Below are 8 crystals of space group Aem2 that contain selenium. For each, the table gives density, lattice parameter a and lattice parameter b, calculated with MACE-MPA-0 in MACE.

```
crystal	density (g/cm³)	a (Å)	b (Å)
CsErSe3S	5.464	9.070	8.71
In2CdTe2Se2	5.266	8.704	8.93
AlInAg2Se4	5.106	8.638	8.68
In2CdSe4	5.104	8.468	8.48
ZnIn2Se4	5.079	8.205	8.23
Mg2ZnHgTe3Se	5.002	9.056	9.01
MgAg2GeSe4	4.799	8.418	8.82
MgSnSeC	4.686	7.659	7.68
```

As a rule, a larger lattice parameter a goes with a larger lattice parameter b. Some crystals may not follow it. Take CsErSe3S and In2CdTe2Se2. CsErSe3S has the larger lattice parameter a, 9.070 Å against 8.704 Å. But its lattice parameter b is smaller, 8.71 Å against 8.93 Å. Of all the crystals here, CsErSe3S has the largest lattice parameter a. Its value is 9.070 Å. The smallest lattice parameter a is that of MgSnSeC, 7.659 Å.